### Films that contain aluminium and their mean nearest-neighbour distance, band gap and ionisation energy

The table lists the mean nearest-neighbour distance, band gap and ionisation energy of 8 films that contain aluminium. All values were calculated with PBEsol in VASP.

```
crystal             crystal structure    film  mean nearest-neighbour distance (Å)  band gap (eV)  ionisation energy (eV)
AlCoO3(0001)                      R-3   8.6 Å                                 1.83          1.191                    6.75
AlGa2N3(11-20)                   P3m1   9.5 Å                                 1.88          1.884                    5.76
AlAgS2(110)                     I-42d   6.0 Å                                 2.27          1.822                    6.11
Al3In2SbAs4(11-20)                R3m   4.2 Å                                 2.47          1.618                    5.36
AlIn2As3(100)                    Imm2   4.2 Å                                 2.48          1.619                    5.28
Al3Sb2As(11-20)                  P3m1   4.2 Å                                 2.52          1.524                    5.32
Al2GaSb3(010)                      Cm  13.0 Å                                 2.65          0.521                    4.74
Al4GaSb5(11-20)                   R3m   8.7 Å                                 2.66          0.607                    4.82
```

The ionisation energy is highest for AlCoO3(0001) (6.75 eV) and lowest for Al2GaSb3(010) (4.74 eV). The ionisation energy and the mean nearest-neighbour distance tend to move in opposite directions. A higher ionisation energy mostly goes with a smaller mean nearest-neighbour distance.

AlAgS2(110) is an exception. Its ionisation energy is higher than that of AlGa2N3(11-20) (6.11 eV against 5.76 eV). But its mean nearest-neighbour distance is larger: 2.27 Å against 1.88 Å. Mean ionisation energy of the 4 crystals that contain antimony: 5.06 eV. Mean ionisation energy of the others: 5.97 eV.